Calculated band gap, maximum zone-centre phonon frequency without LO shift and volume per atom of crystals that contain magnesium

The table lists the band gap, maximum zone-centre phonon frequency without LO shift and volume per atom of 9 crystals that contain magnesium, calculated with LDA in SIESTA 5.4.2.

```
crystal	structure	band gap (eV)	max. phonon at Γ, no LO shift (cm⁻¹)	volume per atom (Å³)
MgHgS2	R-3m	1.39	390	23.25
MgSiN2	R3m	1.56	1060	10.66
MgHgO2	P3m1	0.00	604	13.89
MgSnN2	P3m1	0.00	661	14.02
MgPbS2	P4/mmm	0.00	224	22.09
MgZnS2	R-3m	1.84	470	22.08
MgSnN2	R3m	0.00	666	14.03
MgZnSe2	Pmc2_1	1.95	305	24.03
MgZnSe2	R-3m	0.39	282	19.11
```

Where the volume per atom is larger, the maximum zone-centre phonon frequency without LO shift is mostly lower. Compare MgHgS2 and MgZnSe2 (R-3m): the volume per atom is 23.25 Å³ for MgHgS2 and 19.11 Å³ for MgZnSe2 (R-3m), while the maximum zone-centre phonon frequency without LO shift is 390 cm⁻¹ and 282 cm⁻¹. So the crystal with the larger volume per atom here has the higher maximum zone-centre phonon frequency without LO shift. The volume per atom is largest for MgZnSe2 (Pmc2_1) (24.03 Å³) and smallest for MgSiN2 (10.66 Å³). Measured band gaps are usually larger than those calculated with LDA.